Calculated distance to the site's neighbours and maximum gap near the Fermi level for point defects in crystals that contain germanium

For 9 point defects in crystals that contain germanium, the distance to the site's neighbours and maximum gap near the Fermi level were calculated with PBEsol using GPAW 26.7.0, and the table gives the results.

| crystal | crystal structure | defect | mean distance to neighbours (Å) | max. gap near the Fermi level (eV) |
|---|---|---|---|---|
| GeTe | R3m | As-doped, +1.6% biaxial strain in the (0001) plane, cell of 32 atoms | 2.808 | 0.3 |
| GeBiSbTe4 | – | Au-doped, sheet, cell of 28 atoms | 2.671 | 0.4 |
| Si3Ge2 | Imm2 | Sb-doped, cell of 30 atoms | 2.595 | 0.3 |
| Ge3SnSe8 | P-4 | In-doped, cell of 24 atoms | 2.583 | 1.2 |
| GeS2 | – | 12.5% Ga, sheet | 2.304 | 1.5 |
| MgZnGe2O6 | R3 | B-doped, cell of 40 atoms | 2.135 | 2.6 |
| Ge4P2BrCl | – | 25% C, sheet | 2.036 | 0.8 |
| SiGe3O8 | C2/m | Al-doped, cell of 36 atoms | 1.897 | 2.4 |
| GeO2 | P3_121 | 5.56% N | 1.851 | 1.6 |

Split by whether they contain oxygen, the crystals differ in mean maximum gap near the Fermi level: 2.2 eV for those 3, 0.8 eV for the others. In most pairs, the crystal with the larger maximum gap near the Fermi level has the smaller distance to the site's neighbours. The tendency fails for GeS2 with 12.5% Ga and Ge4P2BrCl with 25% C. Although GeS2 with 12.5% Ga has the larger maximum gap near the Fermi level, 1.5 eV against 0.8 eV, its distance to the site's neighbours of 2.304 Å is larger than the 2.036 Å of Ge4P2BrCl with 25% C.